**A survey of crystals of space group P4/mmm by calculated volume per atom and density**

Calculations with PET-OMAD-S in UPET supply the volume per atom and density of the 12 crystals of space group P4/mmm gathered in the following table. Mean atomic masses are taken from the formula rather than from the calculations.

| crystal | volume per atom (Å³) | density (g/cm³) | mean atomic mass (u) |
|---|---|---|---|
| Rb2ClF | 29.784 | 3.1 | 56.3 |
| SrCaF4 | 14.572 | 3.9 | 33.9 |
| CsLiZnF4 | 16.191 | 4.1 | 40.2 |
| LiLa | 27.779 | 4.4 | 72.9 |
| NaInO | 16.715 | 5.1 | 51.3 |
| Sc3InN4 | 11.517 | 5.5 | 38.2 |
| La2TeS | 29.109 | 6.2 | 109.4 |
| La2SeS | 25.784 | 6.3 | 97.2 |
| PbSnS2 | 24.689 | 6.6 | 97.5 |
| Cd4Se3S | 21.702 | 6.9 | 89.8 |
| Nb6PdPt | 16.801 | 10.6 | 107.4 |
| In2CuIr | 16.547 | 12.2 | 121.4 |

Across the table, the density is highest for In2CuIr (12.2 g/cm³) and lowest for Rb2ClF (3.1 g/cm³). Broadly, the density and the mean atomic mass move in the same direction: the higher the one, the higher the other, with some exceptions. Against this tendency, Sc3InN4 has a higher density than Rb2ClF (5.5 g/cm³ against 3.1 g/cm³) but a lower mean atomic mass (38.2 u against 56.3 u). The lower density of Rb2ClF compared with Sc3InN4 comes from its larger volume per atom, 29.784 Å³ against 11.517 Å³, which more than offsets its heavier atoms. Another counterexample involves Cd4Se3S and La2TeS. The density of Cd4Se3S is higher, at 6.9 g/cm³ against 6.2 g/cm³ for La2TeS, whereas its mean atomic mass, 89.8 u, is lower than that of La2TeS, 109.4 u. La2TeS is the less dense of the two despite its heavier atoms, because they take up more room (a volume per atom of 29.109 Å³ against 21.702 Å³ for Cd4Se3S). On average, the density is 3.7 g/cm³ for the 3 crystals that contain fluorine, against 7.1 g/cm³ for the rest.